Computed values of mean nearest-neighbour distances: crystals of space group I-4m2 that contain silver

Calculations with LDA in SIESTA gave the mean nearest-neighbour distances shown here for 8 crystals of space group I-4m2 that contain silver. Mean atomic mass: obtained from the formula, not computed.

```
crystal      mean atomic mass (u)  mean nearest-neighbour distance (Å)
AlCuAg2                      76.6                               2.6793
In2AgBiSe2                  117.4                               2.6636
BaNiAgP2                     73.2                               2.5808
NiCu2Ag                      73.4                               2.5659
Ni4CuAgSnSb                  80.8                               2.5455
LiZnAgS2                     48.9                               2.4809
LiCuAgS2                     48.5                               2.4254
LiBeAgS2                     37.6                               2.3471
```

Where the mean nearest-neighbour distance is larger, the mean atomic mass is mostly higher as well. The tendency does not hold in every case. Compare BaNiAgP2 and Ni4CuAgSnSb: the former has the larger mean nearest-neighbour distance (2.5808 Å against 2.5455 Å), but its mean atomic mass is lower (73.2 u against 80.8 u).